This table summarizes density of states near the Fermi level and substitution energy of 14 point defects in crystals that contain tantalum, as computed at the PBE+D3(BJ) level with VASP 6.6.1.

| crystal | crystal structure | defect | DOS within 0.4 eV of the Fermi level (states/eV per atom) | substitution energy (eV) |
|---|---|---|---|---|
| TaNbTe2Se2 | P-6m2 | Ga-doped, cell of 24 atoms | 0.73 | 3.1 |
| TaNbSe3S | P3m1 | Bi-doped, cell of 36 atoms | 0.63 | 1.5 |
| TaBiS4 | P-6m2 | Ge-doped, cell of 24 atoms | 0.60 | −0.6 |
| TaNbSeS3 | P3m1 | Al-doped, cell of 24 atoms | 0.56 | 2.4 |
| TaVS4 | P-6m2 | Nb-doped, cell of 24 atoms | 0.54 | 0.0 |
| Ta2Se | P4/nmm | Hf-doped, cell of 24 atoms | 0.48 | −1.1 |
| TaMoS4 | P-6m2 | V-doped, +1% biaxial strain in the (0001) plane, cell of 24 atoms | 0.45 | 0.2 |
| TaMoTe2S2 | P-6m2 | Br-doped, cell of 24 atoms | 0.44 | −1.1 |
| TaSnSe4 | P-3m1 | I-doped, cell of 24 atoms | 0.43 | 0.2 |
| TaMo3S8 | P-6m2 | Re-doped, cell of 36 atoms | 0.29 | 1.5 |
| TaWS4 | P-6m2 | La-doped, cell of 24 atoms | 0.29 | 2.2 |
| TaMo3Te2S6 | P-6m2 | Sb-doped, cell of 36 atoms | 0.28 | 0.6 |
| Ta2ZnS4 | P-3m1 | Cd-doped, cell of 28 atoms | 0.27 | 0.7 |
| TaWMo2Se8 | P3m1 | Bi-doped, cell of 36 atoms | 0.19 | 1.8 |

No clear relation between substitution energy and density of states near the Fermi level is apparent in this table. A mean density of states near the Fermi level of 0.64 states/eV per atom is found for the 3 crystals that contain niobium. The remaining crystals average 0.39 states/eV per atom. Here the defects carry no charge, and their energies assume atoms are exchanged with the pure elements.